**Point defects in crystals that contain nickel compared by maximum atomic spin moment and outward shift of the neighbours**

Each row gives one of 12 point defects in crystals that contain nickel. The columns hold the maximum atomic spin moment and outward shift of the neighbours, as calculated with PBEsol in the unnamed plane-wave code.

```
crystal     crystal structure                                                       defect  max. spin moment of an atom (μB)  mean outward shift of neighbours (Å)
MnCo4Ni3                P-4m2                                 Mn vacancy, cell of 31 atoms                              2.80                                   0.0
Al6CoNiRu4               Cmmm           Co-on-Al antisite (14-fold site), cell of 36 atoms                              1.44                                   0.0
NiPt3              Cu3Au type                                 Ni vacancy, cell of 31 atoms                              0.72                                   0.0
NbNiGe2                P4/nmm                   Ge vacancy (4-fold site), cell of 31 atoms                              0.00                                  -0.2
FeCoNi                   I4mm                          Co-on-Fe antisite, cell of 27 atoms                              2.55                                   0.0
FeNiP                   P-62m                          Ni-on-Fe antisite, cell of 27 atoms                              1.30                                   0.0
Co3NiB2                  Cmmm            Ni-on-Co antisite (site 3 of 3), cell of 36 atoms                              1.04                                   0.0
MgNiO3                    R-3                          Mg-on-Ni antisite, cell of 40 atoms                              0.20                                   0.1
NiWO4                    P2/c                                 Ni vacancy, cell of 23 atoms                              1.18                                   0.1
MnNi9Pt2                 Cmmm                                 Pt vacancy, cell of 23 atoms                              3.15                                  -0.1
ZnFe2Ni3                 Pmmm  Zn-on-Ni antisite (next to 8 Fe and 4 Ni), cell of 36 atoms                              2.47                                   0.0
Co3NiSi8                 Cmmm  Co-on-Si antisite (next to 2 Co and 2 Ni), cell of 24 atoms                              1.08                                   0.0
```

The maximum atomic spin moment and the outward shift of the neighbours show no clear relation in this table. The maximum atomic spin moment ranges from 0.00 μB for the Ge vacancy in NbNiGe2 to 3.15 μB for the Pt vacancy in MnNi9Pt2.